Crystals with the diamond structure: lattice parameter a and density

Calculations with PBE, run in VASP 6.6.1, supply the lattice parameter a and density of the 11 crystals with the diamond structure in the table.

| crystal | a (Å) | density (g/cm³) |
|---|---|---|
| Mg | 6.9 | 1.00 |
| Cl | 6.5 | 1.75 |
| O | 4.4 | 2.50 |
| C | 3.6 | 3.50 |
| I | 7.8 | 3.51 |
| Ba | 7.8 | 3.80 |
| Se | 6.3 | 4.12 |
| Ni | 5.1 | 5.88 |
| Mo | 5.7 | 6.91 |
| Rh | 5.5 | 8.14 |
| Pt | 5.8 | 13.50 |

With almost equal lattice parameter a (5.7 Å for Mo, 5.8 Å for Pt), the two crystals still reach quite different values of density, 6.91 g/cm³ and 13.50 g/cm³. Knowing the lattice parameter a of a crystal here tells little about its density.